We calculate the change in volume per atom and distance to the site's neighbours of 12 point defects in crystals that contain tungsten with PET-OMAD-S+D3(BJ), using UPET, and collect the results in the table below.

| crystal | crystal structure | defect | change in volume (%) | mean distance to neighbours (Å) |
|---|---|---|---|---|
| WTeSe | P-6m2 | Bi-doped, cell of 24 atoms | 1.92 | 2.80 |
| WSe2 | Pmn2_1 | 12.5% Sb | 1.33 | 2.80 |
| W2TeSe3 | P3m1 | 8.33% Sb | 1.18 | 2.72 |
| W4Te3Se5 | Cm | Sb-doped, cell of 24 atoms | 0.93 | 2.73 |
| W4Se5S3 | P3m1 | Br-doped, cell of 36 atoms | 0.86 | 2.58 |
| W2Se3S | P3m1 | 16.7% Br | 0.32 | 2.63 |
| WMoS4 | P-6m2 | 11.1% Sc, −0.5% biaxial strain in the (0001) plane | 0.01 | 2.46 |
| WMoSe4 | P-6m2 | As-doped, cell of 24 atoms | -0.42 | 2.55 |
| WMo2Se6 | Cm | As-doped, cell of 27 atoms | -0.55 | 2.55 |
| WMoTe2Se2 | P-6m2 | As-doped, cell of 24 atoms | -0.57 | 2.56 |
| W3MoS8 | Imm2 | Re-doped, cell of 24 atoms | -0.60 | 2.37 |
| WMoSe2S2 | P-6m2 | N-doped, cell of 24 atoms | -1.55 | 2.04 |

For the 6 crystals that contain molybdenum, we find a mean distance to the site's neighbours of 2.42 Å. The remaining crystals average 2.71 Å. Crystals with a larger change in volume per atom tend to have a larger distance to the site's neighbours as well, although the trend is not strict. Compared with As-doped WMoTe2Se2, WMoS4 with 11.1% Sc has a larger change in volume per atom (0.01 % against -0.57 %) but a smaller distance to the site's neighbours (2.46 Å against 2.56 Å), contrary to the trend.